Below are 9 elemental crystals. Their density and volume per atom come from calculations with LDA in VASP.

```
crystal       density (g/cm³)  volume per atom (Å³)
Li (P4_132)              0.56                  20.8
K (I4_1/amd)             0.86                  75.2
Mg (hcp)                 1.85                  21.8
Si (Ia-3)                2.63                  17.7
C (fcc)                  2.90                   6.9
I (fcc)                  6.79                  31.1
Zr (fcc)                 7.03                  21.6
Sb (fcc)                 7.85                  25.8
Re (fcc)                21.43                  14.4
```

In the table, the density ranges from 0.56 g/cm³ for Li to 21.43 g/cm³ for Re. So Re has the highest density and Li the lowest density. There is no clear trend between volume per atom and density in this set of crystals. I used a simple rule for density. It is the mean atomic mass over the volume per atom. With u and Å³, a factor of 1.6605 converts it to g/cm³.